### Calculated electron affinity, mean nearest-neighbour distance and energy above the bulk for sheets that contain oxygen

For 12 sheets that contain oxygen, the electron affinity, mean nearest-neighbour distance and energy above the bulk were calculated with PBE+D3(BJ) using VASP 6.6.1, and the table gives the results.

```
crystal          form  electron affinity (eV)  mean nearest-neighbour distance (Å)  energy above the bulk (J/m²)
MnC2O6       2 layers                     6.7                               1.3601                          0.10
AsPO4        2 layers                     4.6                               1.5943                          0.88
TaVO5    single layer                     6.7                               1.7940                          0.42
LiIO4        5 layers                     6.8                               1.8404                          0.34
Ge2CO2       2 layers                     6.0                               1.8466                          0.38
TeSeO6       2 layers                     6.9                               1.8604                          0.24
Ti2CO2       2 layers                     5.7                               1.8786                          0.57
PtO2         3 layers                     5.5                               2.0455                          0.48
HfO2         3 layers                     3.2                               2.0993                          0.36
SnO2         2 layers                     6.0                               2.1182                          0.34
SrBi2O4      2 layers                     2.1                               2.1497                          0.46
Sb2S2O       2 layers                     4.3                               2.4219                          0.65
```

The largest electron affinity in the table belongs to TeSeO6, at 6.9 eV, and the smallest to SrBi2O4, at 2.1 eV. As the energy above the bulk increases, the electron affinity mostly decreases. Ti2CO2 and HfO2 run against this tendency: Ti2CO2 has the higher energy above the bulk (0.57 J/m² against 0.36 J/m²), yet its electron affinity is larger, 5.7 eV against 3.2 eV.